## Distance to the site's neighbours, substitution energy and change in volume per atom for a set of calcium-doped crystals

For 9 calcium-doped crystals we computed the distance to the site's neighbours, substitution energy and change in volume per atom at the PBEsol level in the unnamed plane-wave code. The results are given in the following table.

| crystal | crystal structure | defect | mean distance to neighbours (Å) | substitution energy (eV) | change in volume (%) |
|---|---|---|---|---|---|
| K2AuBr4 | P4/mmm | Ca-doped, cell of 28 atoms | 3.07 | -1.5 | -2.2 |
| InSb | zinc blende | Ca-doped, cell of 32 atoms | 3.00 | -0.2 | 1.2 |
| BaPtSi3 | I4mm | Ca-doped, cell of 25 atoms | 3.29 | 0.0 | -1.8 |
| YMgAg | P-62m | Ca-doped, cell of 27 atoms | 3.27 | 0.1 | 0.6 |
| YB4 | P4/mbm | Ca-doped, cell of 40 atoms | 2.81 | 1.1 | 0.3 |
| ScNi2 | cubic Laves | Ca-doped, cell of 24 atoms | 2.91 | 1.3 | 1.4 |
| LaBC | I4mm | Ca-doped, cell of 24 atoms | 2.85 | 1.4 | -1.2 |
| WSi2 | I4/mmm | Ca-doped, cell of 27 atoms | 2.71 | 3.3 | 3.2 |
| YTaO4 | P2/c | Ca-doped, cell of 24 atoms | 2.41 | 4.1 | 0.7 |

Broadly speaking, the crystals whose distance to the site's neighbours is larger are the ones whose substitution energy is lower. For Ca-doped BaPtSi3 against Ca-doped K2AuBr4 it works the other way: the larger distance to the site's neighbours belongs to Ca-doped BaPtSi3 (3.29 Å against 3.07 Å), but the substitution energy of Ca-doped BaPtSi3 is higher (0.0 eV against -1.5 eV). Ca-doped YMgAg is another exception: its distance to the site's neighbours is larger than that of Ca-doped InSb (3.27 Å against 3.00 Å), yet its substitution energy is higher (0.1 eV against -0.2 eV). For the substitution energy, the range runs from -1.5 eV for Ca-doped K2AuBr4 up to 4.1 eV for Ca-doped YTaO4.

The energies below are for neutral defects, with the pure elements as the reference for atoms added or removed.